The density of states near the Fermi level and change in volume per atom of 11 point defects in crystals that contain tungsten are collected here. Each value is the result of a calculation with HSE06 in the unnamed plane-wave code.

```
crystal,crystal structure,defect,DOS within 0.4 eV of the Fermi level (states/eV per atom),change in volume (%)
Rh3W,P6_3/mmc,"Mo-doped, cell of 24 atoms",0.55,-0.09
Ir3W,P6_3/mmc,"Cu-doped, cell of 24 atoms",0.42,-0.39
WB2,P6_3/mmc,"Ga-doped, cell of 48 atoms",0.22,2.66
WSi2,I4/mmm,"Ru-doped, cell of 48 atoms",0.10,-0.30
W,bcc,"Y-doped, cell of 32 atoms",0.31,1.41
Nb4WMo3,P4/mmm,"Mn-doped, cell of 32 atoms",0.57,-0.73
Ta15W,Pm-3m,"Nb-doped, cell of 32 atoms",1.04,-0.03
WB3,R-3m,25% V,0.08,-1.92
WN,WC type,25% F,0.32,7.81
NbWSi2C4,P3m1,"N-doped, cell of 32 atoms",0.19,-0.57
W2B,I4/mcm,"Cr-doped, cell of 24 atoms",0.40,-1.40
```

At one end of the density of states near the Fermi level column stands Nb-doped Ta15W with 1.04 states/eV per atom. At the other end stands WB3 with 25% V with 0.08 states/eV per atom. Knowing the density of states near the Fermi level of a crystal here says little about its change in volume per atom.